### Results for crystals of space group Pm-3m: maximum atomic spin moments

Using SIESTA at the AM05 level, I obtained the maximum atomic spin moments of 7 crystals of space group Pm-3m, as listed below. The structures used here had already been relaxed with PBE. The mean atomic mass is not a result of my calculations. It follows directly from the formula.

| crystal | max. spin moment of an atom (μB) | mean atomic mass (u) |
|---|---|---|
| HgRu3B | 0.180 | 102.92 |
| Mn3AlC | 1.370 | 40.76 |
| CoNi3W8 | 0.909 | 142.14 |
| HgRu3C | 0.000 | 103.16 |
| V8CoNi3 | 0.032 | 53.55 |
| LiNi3C | 0.000 | 39.01 |
| CoNi3Cu8 | 1.480 | 61.95 |

Knowing the maximum atomic spin moment of a crystal in this table tells me little about its mean atomic mass.